Crystals that contain copper: formation energy, transverse speed of sound and Young's modulus

The table lists the formation energy, transverse speed of sound and Young's modulus of 12 crystals that contain copper, calculated with SevenNet-l3i5+D3(BJ) in SevenNet.

| crystal | structure | formation energy (eV/atom) | transverse speed of sound (km/s) | Young's modulus (GPa) |
|---|---|---|---|---|
| TaCuO3 | R-3c | -2.00 | 2.47 | 148 |
| ScGaCu2O4 | C2/m | -1.85 | 2.93 | 125 |
| ScGaCu2O4 | P-3m1 | -1.84 | 2.95 | 127 |
| AlGaCu2O4 | P-3m1 | -1.72 | 3.37 | 172 |
| AlInCu2O4 | P-3m1 | -1.53 | 2.89 | 132 |
| Ga2InCuO4 | P-6m2 | -1.39 | 2.79 | 135 |
| CeCuGeH | P-3m1 | -0.59 | 2.40 | 114 |
| CeCuSiH | P-3m1 | -0.54 | 2.62 | 118 |
| ZnCu2SnSeS3 | C2 | -0.48 | 2.04 | 56 |
| AlCu2BSe4 | I-4 | -0.34 | 2.19 | 68 |
| GaCu2BSe4 | I-4 | -0.27 | 2.07 | 65 |
| InCu2BSe4 | I-4 | -0.23 | 1.91 | 58 |

InCu2BSe4 has the highest formation energy in the table (-0.23 eV/atom), TaCuO3 the lowest formation energy (-2.00 eV/atom). As a rule, the formation energy is lower where the Young's modulus is higher. Against this, Ga2InCuO4 has a higher Young's modulus than ScGaCu2O4 (C2/m) (135 GPa against 125 GPa) but a higher formation energy (-1.39 eV/atom against -1.85 eV/atom). The formation energy averages -1.72 eV/atom among the 6 crystals that contain oxygen and -0.41 eV/atom among the others.